Density of states near the Fermi level and work function across a set of single layers

These 8 single layers are listed with their density of states near the Fermi level and work function, which we calculated with PBEsol in VASP 6.6.1. The crystal structures were relaxed beforehand with PBE, a different method from the one used here.

```
crystal     DOS within 0.2 eV of the Fermi level (states/eV per atom)  work function (eV)
TaNb2O6                                                         0.181                5.37
HfTiTe2Se2                                                      0.271                5.04
VMoS4                                                           0.401                5.94
MnPTe3                                                          0.455                4.56
ZrWSe4                                                          0.504                5.59
TiWSe4                                                          0.526                5.56
HfWSe4                                                          0.529                5.59
NbTe2                                                           0.632                5.09
```

- Sorting by work function does not put the density of states near the Fermi level in any recognisable order.
- Same work function roughly, 5.04 eV for HfTiTe2Se2 and 5.09 eV for NbTe2, but a clear gap in density of states near the Fermi level, 0.271 states/eV per atom against 0.632 states/eV per atom.
- The density of states near the Fermi level spans from TaNb2O6, at 0.181 states/eV per atom, to NbTe2, at 0.632 states/eV per atom.